For 9 crystals that contain boron, the minimum optical phonon frequency and formation energy listed here were calculated with PET-OMAD-S, using UPET.

| crystal | min. optical phonon at Γ (cm⁻¹) | formation energy (eV/atom) |
|---|---|---|
| Sc3Al2BN6 (Cm) | -481.4 | -1.355 |
| Sc2InBN4 (P3m1) | -311.6 | -0.792 |
| B3SbN4 (P-43m) | -78.6 | 0.195 |
| AlIn4BAs6 (P3m1) | 28.2 | -0.018 |
| AlInBAs3 (Imm2) | 54.7 | 0.002 |
| InB4P5 (Cm) | 80.3 | -0.194 |
| Sc6SnB2Sb (P4/mmm) | 91.0 | -0.672 |
| GaB5As3N3 (Cm) | 145.7 | -0.097 |
| GaBPN (P3m1) | 150.7 | -0.480 |

Across the table, the formation energy is highest for B3SbN4 (0.195 eV/atom) and lowest for Sc3Al2BN6 (-1.355 eV/atom). Within this set, knowing the minimum optical phonon frequency gives no clear indication of the formation energy. Among the 3 crystals that contain scandium, the mean formation energy is -0.940 eV/atom, compared with -0.099 eV/atom for the remaining ones.

Imaginary phonon frequencies appear in the table with a negative sign. Their presence implies that the structure is not stable in this form.